For 7 crystals of four elements, the shear modulus, bulk modulus and maximum zone-centre phonon frequency without LO shift were calculated with SevenNet-0+D3(BJ), using SevenNet. The results are given in the following table.

```
crystal,structure,shear modulus (GPa),bulk modulus (GPa),"max. phonon at Γ, no LO shift (cm⁻¹)"
Ga2BiSbTe6,Pm,9,27.5,192.64
PtSnSe2S2,C2/m,12,34.6,296.46
PtSn2SeS5,Cm,18,43.5,303.48
Ca3Ga2Cl2O5,I4/mmm,37,82.8,790.04
ScGa2Cu3O6,C2/m,41,142.0,696.05
La2AlGaO6,R-3,56,171.6,714.29
ZrSi2GeO8,Cmm2,122,232.7,879.10
```

As a tendency, the crystals whose maximum zone-centre phonon frequency without LO shift is higher also show a higher bulk modulus. One departure from this concerns Ca3Ga2Cl2O5 and ScGa2Cu3O6. Although the maximum zone-centre phonon frequency without LO shift of Ca3Ga2Cl2O5 is higher, at 790.04 cm⁻¹ against 696.05 cm⁻¹, its bulk modulus is lower, at 82.8 GPa against 142.0 GPa.